## Median optical transition energy and refractive index at 589 nm of crystals of three elements: calculated values

We calculated the median optical transition energy and refractive index at 589 nm of 10 crystals of three elements with HSE06+BSE, using VASP 6.6.1, and collected the results in the table below. All calculations used structures previously relaxed with HSE06. Values of the mean atomic mass were taken from the formula of each crystal rather than from the calculations.

| crystal | structure | median optical transition energy (eV) | mean atomic mass (u) | refractive index at 589 nm |
|---|---|---|---|---|
| Ba3PbO4 | Amm2 | 6.124 | 85.40 | 2.464 |
| PbTiO3 | P4mm | 6.364 | 60.61 | 2.570 |
| GeSnO3 | cubic perovskite | 4.775 | 47.87 | 2.801 |
| BaTiO3 | P4mm | 7.000 | 46.64 | 2.475 |
| KNbO3 | R3m | 7.064 | 36.00 | 2.348 |
| NaNbO3 | P4mm | 6.077 | 32.78 | 2.355 |
| AlCuO2 | P6_3/mmc | 4.881 | 30.63 | 2.460 |
| Ca4H3F5 | P-43m | 8.074 | 21.53 | 1.722 |
| CaHF | P4_222 | 7.175 | 20.03 | 1.848 |
| CaHF | P-43m | 7.514 | 20.03 | 1.829 |

The calculations placed Ca4H3F5 at the top of the range in median optical transition energy, with 8.074 eV, and GeSnO3 at the bottom, with 4.775 eV. Crystals with a higher refractive index at 589 nm mostly showed a lower median optical transition energy. The tendency did not hold for PbTiO3 compared with AlCuO2: with a higher refractive index at 589 nm (2.570 against 2.460), PbTiO3 had a higher median optical transition energy, 6.364 eV against 4.881 eV. The median optical transition energy of BaTiO3 (7.000 eV) and that of AlCuO2 (4.881 eV) differed clearly, although their refractive index at 589 nm was nearly the same, at 2.475 and 2.460.